# Table of gap between filled and empty levels, maximum shift of a host atom and maximum atomic spin moment for oxygen vacancies

The table lists 6 oxygen vacancies with their gap between filled and empty levels, maximum shift of a host atom and maximum atomic spin moment. We calculate all values with r2SCAN in VASP 6.6.1.

| crystal | crystal structure | defect | gap between filled and empty levels (eV) | max. shift of a host atom (Å) | max. spin moment of an atom (μB) |
|---|---|---|---|---|---|
| HfWO5 | C2 | O vacancy (next to 2 W), cell of 27 atoms | 0.426 | 0.328 | 0.7 |
| CrGaO3 | R3c | O vacancy, cell of 39 atoms | 1.204 | 0.357 | 3.0 |
| Hf2TiSiO8 | Cmm2 | O vacancy (site 3 of 4), cell of 23 atoms | 0.472 | 0.626 | 0.8 |
| MgTiO3 | C2/m | O vacancy (3-fold site), cell of 29 atoms | 0.109 | 0.150 | 0.6 |
| MnO | R-3m | O vacancy, cell of 27 atoms | 1.344 | 0.064 | 4.4 |
| Ba2HfTiO6 | P4mm | O vacancy (next to 1 Ti), cell of 29 atoms | 0.000 | 0.359 | 0.6 |

The gap between filled and empty levels of the O vacancy in MnO is 1.344 eV. This is the largest value here. The smallest value belongs to the O vacancy in Ba2HfTiO6, at 0.000 eV. As a rule, a larger gap between filled and empty levels comes with a larger maximum atomic spin moment. The rule is a tendency, not a law. The mean gap between filled and empty levels is 0.194 eV for the 3 crystals that contain titanium and 0.991 eV for all others.